Below are 8 crystals that contain vanadium. For each one, VASP 6.6.1 calculations at the LAK level give the band gap, effective electron mass and mean nearest-neighbour distance shown.

| crystal | structure | band gap (eV) | electron mass (mₑ) | mean nearest-neighbour distance (Å) |
|---|---|---|---|---|
| NbVIn2O8 | P2 | 2.38 | 2.452 | 1.92 |
| Li3VS4 | P-43m | 2.32 | 2.269 | 2.27 |
| V2O5 | Pmmn | 2.01 | 2.724 | 1.71 |
| Li2VCuS4 | P-42m | 1.54 | 2.258 | 2.27 |
| VPO5 | C2/c | 1.51 | 1.052 | 1.61 |
| V2WO8 | Cmm2 | 1.37 | 0.909 | 1.75 |
| V4WMoO16 | C2 | 1.30 | 1.016 | 1.74 |
| V2MoO8 | Cmm2 | 1.20 | 1.097 | 1.74 |

The effective electron mass ranges from 0.909 mₑ for V2WO8 up to 2.724 mₑ for V2O5. Sort the table by band gap, and the effective electron mass mostly increases along with it.

V2WO8 and V2MoO8 go against the tendency. The band gap of V2WO8 is larger (1.37 eV, compared with 1.20 eV), and still its effective electron mass is smaller: 0.909 mₑ compared with 1.097 mₑ. With band gaps of 1.54 eV and 1.51 eV, Li2VCuS4 and VPO5 are close in band gap, yet their effective electron masses (2.258 mₑ against 1.052 mₑ) are clearly apart.